For 15 films with (001) faces I computed the density of states near the Fermi level and work function with r2SCAN in VASP. The table gives the results. Before these calculations, the structures were relaxed with PBEsol.

| crystal | crystal structure | film | DOS within 0.2 eV of the Fermi level (states/eV per atom) | work function (eV) |
|---|---|---|---|---|
| Zr2N(001) | rutile | 4.9 Å | 0.91 | 3.36 |
| Ti(001) | fcc | 12.2 Å | 1.95 | 4.08 |
| SrRuO3(001) | Pnma | 11.1 Å | 0.92 | 4.56 |
| HfSi2(001) | Cmcm | 7.3 Å | 0.33 | 4.35 |
| NiCu(001) | C2/m | 4.2 Å | 0.90 | 4.53 |
| AlCo(001) | P2_13 | 13.6 Å | 0.88 | 4.55 |
| CoPdSi2(001) | P2_1 | 13.8 Å | 0.43 | 4.91 |
| Ge3Sn4(001) | C2/m | 6.1 Å | 0.33 | 4.10 |
| HfSi(001) | Pnma | 13.0 Å | 0.56 | 4.09 |
| WMo(001) | P2_1/m | 5.1 Å | 0.95 | 4.33 |
| PdSi(001) | Pnma | 9.1 Å | 0.46 | 4.78 |
| TaB(001) | Cmcm | 6.3 Å | 0.33 | 3.64 |
| HfTiZn(001) | – | 11 Å, Hf at the surface | 0.67 | 4.35 |
| W2Mo5(001) | – | 11 Å, W at the surface | 0.90 | 4.12 |
| MnFe2(001) | Fmmm | 17.9 Å | 0.88 | 4.98 |

Ti(001) and W2Mo5(001) have nearly the same work function (4.08 eV and 4.12 eV) but clearly different densities of states near the Fermi level (1.95 states/eV per atom and 0.90 states/eV per atom). There is no clear pattern connecting the density of states near the Fermi level with the work function in these data. Averaged over the 4 crystals that contain silicon, the density of states near the Fermi level is 0.45 states/eV per atom, against 0.87 states/eV per atom for the rest.